Results for crystals that contain zinc, density and volume per atom

Here are the calculated density and volume per atom for 13 crystals that contain zinc, obtained with MACE-MPA-0+D3(BJ) in MACE 0.3.16. The mean atomic mass column comes from the formula, not from the calculations.

```
crystal,mean atomic mass (u),density (g/cm³),volume per atom (Å³)
Cs2Zn3SeN2 (P6/mmm),71.1,4.164,28.359
Mg7ZnO8 (P2/m),22.7,4.014,9.398
Zn5CdSe2S4 (Cm),60.5,4.694,21.386
Zn2SeS (R3m),60.4,4.754,21.114
Mg3Zn3Se5O (R32),56.7,4.459,21.101
Zn3Cd5S8 (Cm),63.4,4.598,22.904
ZnAl2GeN4 (Pm),31.0,4.608,11.171
Sc2Zn2CdO6 (R3m),39.0,4.973,13.024
Zn3Hg3Te5O (P3m1),121.0,6.866,29.262
CdZnS2 (P-4m2),60.5,4.526,22.187
ZnSnSbP (I2_12_12_1),84.2,5.311,26.326
ZnSnN2 (R3m),53.0,6.395,13.769
Mg3ZnCd4Te8 (I-4m2),100.5,4.977,33.549
```

- The volume per atom is largest for Mg3ZnCd4Te8 (33.549 Å³) and smallest for Mg7ZnO8 (9.398 Å³).
- On the whole, the volume per atom is larger where the mean atomic mass is higher.
- Compare Zn3Hg3Te5O with Mg3ZnCd4Te8: mean atomic mass 121.0 u against 100.5 u, volume per atom 29.262 Å³ against 33.549 Å³. The mean atomic mass of Zn3Hg3Te5O is higher, and still its volume per atom is smaller.

Some of these crystals exist only on paper, and calculations like these do not tell whether all of them can be made.